This table lists the density and mean nearest-neighbour distance of 12 crystals of three elements, calculated with LDA in CP2K. The mean atomic mass isn't a calculated result. It follows directly from the formula.

| crystal | structure | mean atomic mass (u) | density (g/cm³) | mean nearest-neighbour distance (Å) |
|---|---|---|---|---|
| Si4PbC7 | P-6 | 33.6 | 4.16 | 1.6804 |
| Zn2CdO3 | Imm2 | 48.5 | 6.32 | 1.9857 |
| NaMoO3 | R-3c | 33.4 | 4.96 | 2.0341 |
| Cu3SbS4 | I-42m | 55.1 | 4.92 | 2.2714 |
| Co4Si3Ge | R3 | 49.1 | 7.68 | 2.2906 |
| MnNi2Ge | Heusler | 61.2 | 9.03 | 2.4455 |
| ZnHgSe2 | P3m1 | 106.0 | 7.09 | 2.4793 |
| MgCdSe2 | P-4m2 | 73.7 | 4.58 | 2.5764 |
| Cd5TeS4 | I4/m | 81.8 | 6.48 | 2.6303 |
| In2TeSe | R3m | 109.1 | 5.83 | 2.7205 |
| LaYS3 | P3m1 | 64.8 | 4.58 | 2.7417 |
| Bi2SbTe3 | P3m1 | 153.8 | 7.88 | 3.0571 |

At 3.0571 Å, the mean nearest-neighbour distance of Bi2SbTe3 is the largest mean nearest-neighbour distance here. The smallest mean nearest-neighbour distance is that of Si4PbC7, at 1.6804 Å. Crystals with a higher mean atomic mass tend to have a larger mean nearest-neighbour distance as well. ZnHgSe2 doesn't follow this tendency: its mean atomic mass is higher than that of LaYS3 (106.0 u against 64.8 u), yet its mean nearest-neighbour distance is smaller (2.4793 Å against 2.7417 Å).